Results for crystals of space group P4/nmm that contain selenium: lattice parameter a, density and band gap

Listed here are the lattice parameter a, density and band gap of 7 crystals of space group P4/nmm that contain selenium, as obtained from PBE calculations run in GPAW 26.7.0. The mean atomic mass in the table is not a result of the calculations. It follows directly from the formula.

```
crystal   a (Å)  density (g/cm³)  band gap (eV)  mean atomic mass (u)
NaAuSe    4.254            7.454           0.00                  99.6
SrAgHSe   4.217            5.652           1.13                  68.9
SrAgSeBr  4.778            5.499           0.71                  88.6
SnPbSe2   4.327            6.973           0.00                 121.0
HfSiSe    3.553            8.258           0.00                  95.2
CuBiSeO   3.949            8.593           0.28                  91.9
SrAgSeCl  4.556            5.170           1.07                  77.5
```

No crystal in the table exceeds the lattice parameter a of SrAgSeBr, which is 4.778 Å, and none falls below that of HfSiSe, which is 3.553 Å. There is a tendency for the density to be lower when the lattice parameter a is larger. One exception is NaAuSe. Its lattice parameter a is larger than that of SrAgHSe (4.254 Å against 4.217 Å), and still its density, at 7.454 g/cm³, is higher than that of SrAgHSe, at 5.652 g/cm³. The mean lattice parameter a is 4.517 Å for the 3 crystals that contain strontium and 4.021 Å for all others. Two crystals of nearly equal lattice parameter a, NaAuSe at 4.254 Å and SrAgHSe at 4.217 Å, have a clearly different density, namely 7.454 g/cm³ and 5.652 g/cm³.